For 11 crystals that contain phosphorus we have calculated the volume per atom, band gap and density with vdW-DF3-opt1, using Quantum ESPRESSO, and the results are collected in the following table. The mean atomic mass needs no calculation of this kind, since the formula determines it.

| crystal | volume per atom (Å³) | mean atomic mass (u) | band gap (eV) | density (g/cm³) |
|---|---|---|---|---|
| AlGa3Bi3P (Pmm2) | 28.673 | 111.76 | 0.0 | 6.47 |
| Cu2AgPSe4 (I-42m) | 21.499 | 72.73 | 0.0 | 5.62 |
| InB2SbP2 (P3m1) | 18.208 | 53.36 | 0.0 | 4.87 |
| MoP2 (Cmc2_1) | 14.695 | 52.63 | 0.0 | 5.95 |
| GaB2SbP2 (P3m1) | 16.624 | 45.84 | 0.2 | 4.58 |
| AgPN2 (I-42d) | 10.993 | 41.71 | 2.0 | 6.30 |
| GaAlP2 (I-42d) | 20.403 | 39.66 | 1.6 | 3.23 |
| AlB2SbP2 (P3m1) | 16.839 | 38.72 | 0.4 | 3.82 |
| Be2SiSnP4 (I-4) | 18.147 | 36.09 | 0.8 | 3.30 |
| BP (wurtzite) | 11.644 | 20.89 | 1.0 | 2.98 |
| BP (P6_3/mmc) | 17.297 | 20.89 | 0.6 | 2.01 |

As a broad tendency, the crystals with the larger band gap are those with the lower mean atomic mass, but the tendency admits exceptions. AgPN2 is an exception: its band gap is larger than that of BP (P6_3/mmc) (2.0 eV against 0.6 eV), yet its mean atomic mass is higher, 41.71 u against 20.89 u. Along the series AlB2SbP2 0.4 eV, GaB2SbP2 0.2 eV, InB2SbP2 0.0 eV, in which a single element moves down its group, the band gap goes down with every step. It should be kept in mind that such calculations say nothing about whether each of these crystals can actually be made. Some of them exist only on paper.